For 12 point defects in crystals that contain germanium, the change in volume per atom and distance to the site's neighbours were calculated with PBEsol, using the unnamed code, and the results are collected in the table.

```json
[
  {"crystal": "Ti5Ge3O", "crystal structure": "P6_3/mcm", "defect": "Zr-doped, cell of 36 atoms", "change in volume (%)": 1.43, "mean distance to neighbours (Å)": 2.6743},
  {"crystal": "HfWGeC", "crystal structure": "R3m", "defect": "O-doped, cell of 28 atoms", "change in volume (%)": 1.23, "mean distance to neighbours (Å)": 2.3470},
  {"crystal": "NiPtGe", "crystal structure": "Pmmn", "defect": "25% Cu", "change in volume (%)": 1.17, "mean distance to neighbours (Å)": 2.6658},
  {"crystal": "WSiGe", "crystal structure": "Cm", "defect": "As-doped, cell of 36 atoms", "change in volume (%)": 0.64, "mean distance to neighbours (Å)": 2.6948},
  {"crystal": "SiGeSn2O8", "crystal structure": "Cmm2", "defect": "In-doped, cell of 48 atoms", "change in volume (%)": 0.57, "mean distance to neighbours (Å)": 2.1138},
  {"crystal": "Ge", "crystal structure": "diamond", "defect": "Ag-doped, cell of 32 atoms", "change in volume (%)": 0.56, "mean distance to neighbours (Å)": 2.4765},
  {"crystal": "Ti6SiGe2", "crystal structure": "P-62m", "defect": "As-doped, cell of 54 atoms", "change in volume (%)": 0.05, "mean distance to neighbours (Å)": 2.5714},
  {"crystal": "SiGe", "crystal structure": "zinc blende", "defect": "S-doped, cell of 54 atoms", "change in volume (%)": -0.16, "mean distance to neighbours (Å)": 2.4472},
  {"crystal": "MgGeP2", "crystal structure": "I-42d", "defect": "6.25% Ag", "change in volume (%)": -0.41, "mean distance to neighbours (Å)": 2.4644},
  {"crystal": "Mo3Ge", "crystal structure": "Pm-3n", "defect": "V-doped, cell of 32 atoms", "change in volume (%)": -0.53, "mean distance to neighbours (Å)": 2.8311},
  {"crystal": "Ti2Pt2SiGe", "crystal structure": "P-4m2", "defect": "Cu-doped, cell of 48 atoms", "change in volume (%)": -0.58, "mean distance to neighbours (Å)": 2.4907},
  {"crystal": "SiGe2Sn", "crystal structure": "P-4m2", "defect": "C-doped, cell of 32 atoms", "change in volume (%)": -3.90, "mean distance to neighbours (Å)": 2.1209}
]
```

In the distance to the site's neighbours column, the top value is found for V-doped Mo3Ge and the bottom value for In-doped SiGeSn2O8, 2.8311 Å and 2.1138 Å respectively. For this set of crystals, knowing the change in volume per atom says little about the distance to the site's neighbours.